## Values of net spin moment per atom and band gap in crystals that contain manganese

For 10 crystals that contain manganese, the net spin moment per atom and band gap given below were calculated with HSEsol using VASP 6.6.1. All structures had been relaxed with PBEsol prior to the calculations reported here. The mean atomic mass is not a calculated result but follows directly from the chemical formula.

```
crystal            structure  net moment per atom (μB)  mean atomic mass (u)  band gap (eV)
MnS                rock salt                      2.48                  43.5           0.00
MnTe               rock salt                      2.46                  91.3           0.00
MnCrTe2                 Pmma                      2.13                  90.5           0.00
MnSb               NiAs type                      1.83                  88.3           0.00
MnHgTe2                P-3m1                      0.78                 127.7           0.00
CsRbMnHgF6          P4_2/mmc                      0.50                  58.8           0.56
CsRbMnHgF6            P4/nmm                      0.30                  58.8           1.83
MnInH3                   R3m                      0.19                  34.6           0.00
MnCN2                  P-6m2                      0.00                  23.7           2.51
RbMnF3      cubic perovskite                      0.00                  39.5           5.33
```

A larger net spin moment per atom tends to go with a smaller band gap, although not in every case. One departure from the trend concerns CsRbMnHgF6 (P4_2/mmc) and MnInH3. The net spin moment per atom is 0.50 μB for CsRbMnHgF6 (P4_2/mmc) and 0.19 μB for MnInH3, while the band gap is 0.56 eV and 0.00 eV respectively, so the band gap of CsRbMnHgF6 (P4_2/mmc) is larger. Averaged over the 3 crystals that contain fluorine, the net spin moment per atom is 0.27 μB, compared with 1.41 μB for the remaining entries.